Here are 14 crystals that contain zinc with their shear modulus, mean nearest-neighbour distance, elastic constant C33 and elastic constant C13. The values come from Stillinger-Weber calculations run in LAMMPS 22 Jul 2025.

| crystal | shear modulus (GPa) | mean nearest-neighbour distance (Å) | C33 (GPa) | C13 (GPa) |
|---|---|---|---|---|
| Zn2CdS3 (P3m1) | 35 | 2.364 | 131.94 | 55 |
| Zn6TeS5 (P31m) | 29 | 2.379 | 120.00 | 54 |
| CdZnS2 (P3m1) | 38 | 2.385 | 135.20 | 49 |
| Zn3TeS2 (R3) | 35 | 2.414 | 131.07 | 58 |
| Zn5CdSe4S2 (R3) | 34 | 2.416 | 126.59 | 49 |
| Zn4TeSeS2 (I-42m) | 35 | 2.425 | 114.93 | 64 |
| Zn2Cd3TeS4 (I-4m2) | 28 | 2.462 | 91.21 | 50 |
| Zn6TeSe5 (R3) | 32 | 2.476 | 119.47 | 45 |
| Zn3Hg3Se5S (P3m1) | 24 | 2.495 | 100.63 | 43 |
| ZnHgSe2 (P3m1) | 23 | 2.497 | 86.00 | 39 |
| Zn6Te5S (P31m) | 25 | 2.523 | 102.36 | 45 |
| ZnHg4Te4Se (I-4) | 16 | 2.648 | 61.75 | 37 |
| ZnCd2Te3 (P3m1) | 20 | 2.716 | 73.60 | 30 |
| ZnHg6Te6Se (R3m) | 16 | 2.732 | 72.99 | 33 |

The elastic constant C13 ranges from 30 GPa for ZnCd2Te3 up to 64 GPa for Zn4TeSeS2. The mean nearest-neighbour distance and the elastic constant C13 tend to move in opposite directions here. Where the mean nearest-neighbour distance is larger, the elastic constant C13 is usually lower.

Zn4TeSeS2 doesn't fit that tendency. Its mean nearest-neighbour distance is larger than that of Zn6TeS5 (2.425 Å against 2.379 Å), yet its elastic constant C13 is higher (64 GPa against 54 GPa). The 9 crystals that contain sulfur have a mean elastic constant C13 of 52 GPa. The rest come to 37 GPa. Zn5CdSe4S2 and Zn4TeSeS2 are practically tied on mean nearest-neighbour distance (2.416 Å vs. 2.425 Å), while the elastic constant C13 differs clearly (49 GPa vs. 64 GPa).